Density of states near the Fermi level and mean nearest-neighbour distance of crystals of space group Cmmm

The table lists density of states near the Fermi level and mean nearest-neighbour distance for 12 crystals of space group Cmmm, calculated with PBEsol in VASP.

| crystal | DOS within 0.2 eV of the Fermi level (states/eV per atom) | mean nearest-neighbour distance (Å) |
|---|---|---|
| BaCd2S3 | 0.1 | 2.634 |
| Nb2Al2CN3 | 0.2 | 2.112 |
| LuMgScGe2 | 0.3 | 2.670 |
| W2Se3O3 | 0.3 | 2.111 |
| Al3Cu | 0.3 | 2.724 |
| Al4CoIr | 0.4 | 2.477 |
| CaZrPd2Pb | 0.5 | 2.800 |
| Zr4CN | 0.6 | 2.266 |
| FeNiF4 | 0.6 | 1.998 |
| Fe2Co3Pt | 0.9 | 2.410 |
| Co2NiRh | 1.2 | 2.516 |
| Pd2Ir | 1.5 | 2.684 |

The mean nearest-neighbour distance is largest for CaZrPd2Pb, at 2.800 Å, and smallest for FeNiF4, at 1.998 Å. There is no evident relation between the mean nearest-neighbour distance and the density of states near the Fermi level among the crystals listed. LuMgScGe2 and Pd2Ir have nearly the same mean nearest-neighbour distance (2.670 Å and 2.684 Å) but clearly different density of states near the Fermi level (0.3 states/eV per atom and 1.5 states/eV per atom).